# Minimum direct gap and effective hole mass of crystals of three elements

I calculated the minimum direct gap and effective hole mass of 8 crystals of three elements with revPBE+D3(BJ), using VASP, and the values are collected in the table below. The atomic positions and cells were taken from a prior PBE+D3(BJ) relaxation. Unlike the other columns, the mean atomic mass needs no calculation. The formula determines it.

| crystal | structure | minimum direct gap (eV) | hole mass (mₑ) | mean atomic mass (u) |
|---|---|---|---|---|
| SiGeN2 | P3m1 | 1.460 | 0.52 | 32 |
| ZnGa2S4 | R-3m | 1.265 | 0.88 | 48 |
| Ga2SeS | P-6m2 | 1.135 | 0.31 | 63 |
| GaIn3S4 | P3m1 | 0.946 | 0.32 | 68 |
| ZnSnSe2 | R3m | 0.734 | 0.36 | 86 |
| Ga2TeSe | R3m | 0.344 | 0.14 | 87 |
| CdSbSe3 | C2/m | 0.723 | 0.30 | 94 |
| BiSbBr6 | C2 | 2.349 | 2.04 | 101 |

Of all the crystals here, BiSbBr6 has the largest effective hole mass, 2.04 mₑ, and Ga2TeSe the smallest effective hole mass, 0.14 mₑ. Where the minimum direct gap is larger, the effective hole mass is mostly larger as well. One case that goes against this is Ga2SeS and ZnSnSe2: Ga2SeS has the larger minimum direct gap of the two (1.135 eV against 0.734 eV), yet its effective hole mass of 0.31 mₑ is smaller than the 0.36 mₑ of ZnSnSe2. Among the 4 crystals that contain selenium, the mean effective hole mass is 0.28 mₑ, compared with 0.94 mₑ for the remaining ones.